The table below lists 7 crystals that contain sodium with their bulk modulus, elastic constant C11, density and transverse speed of sound, all of them calculated with PBEsol in GPAW 26.7.0.

```
crystal             bulk modulus (GPa)  C11 (GPa)  density (g/cm³)  transverse speed of sound (km/s)
Na2Tl (P6/mmm)                   16.67       29.9              5.1                              1.21
NaCuS (P4/nmm)                   54.48      109.8              4.0                              2.67
NaGe2 (CdI2 type)                33.78       96.2              4.0                              2.07
Cs2NaInCl6 (Fm-3m)               22.18       43.9              3.6                              1.86
Na2Mg2SbP (P4mm)                 33.50       75.1              2.9                              2.62
NaLi2As (Heusler)                35.90       62.8              2.8                              3.09
KNaH2 (P4/mmm)                   18.64       36.4              1.5                              3.10
```

Na2Tl comes out with the highest density in the table, 5.1 g/cm³, while KNaH2 has the lowest, 1.5 g/cm³. Looking across the table, a higher transverse speed of sound tends to come with a lower density. An exception is NaCuS: its transverse speed of sound is higher than that of Cs2NaInCl6 (2.67 km/s against 1.86 km/s), yet its density is higher (4.0 g/cm³ against 3.6 g/cm³).